**Poisson's ratio, minimum optical phonon frequency and effective electron mass of crystals of three elements, calculated values**

For 7 crystals of three elements, we calculated the Poisson's ratio, minimum optical phonon frequency and effective electron mass with PBEsol, using the unnamed code. The results are given below.

| crystal | Poisson's ratio | min. optical phonon at Γ (cm⁻¹) | electron mass (mₑ) |
|---|---|---|---|
| InAlSb2 (P3m1) | 0.29 | 34.92 | 0.06 |
| HfSiC2 (P6_3mc) | 0.35 | 45.50 | 0.30 |
| Zr2SnO6 (C2) | −0.08 | 58.78 | 0.92 |
| Al3As2P (P3m1) | 0.27 | 65.29 | 0.32 |
| AlGa4As5 (R3m) | 0.25 | 42.88 | 0.04 |
| Mg6SeS5 (P-62m) | 0.26 | 133.40 | 0.41 |
| BeCd2Se3 (Cc) | 0.33 | 41.38 | 0.12 |

Values of the minimum optical phonon frequency lie between 34.92 cm⁻¹, for InAlSb2, and 133.40 cm⁻¹, for Mg6SeS5. A higher minimum optical phonon frequency is, in most cases, accompanied by a larger effective electron mass. Al3As2P departs from this trend. Its minimum optical phonon frequency is higher than that of Zr2SnO6 (65.29 cm⁻¹ against 58.78 cm⁻¹), yet its effective electron mass is smaller (0.32 mₑ against 0.92 mₑ).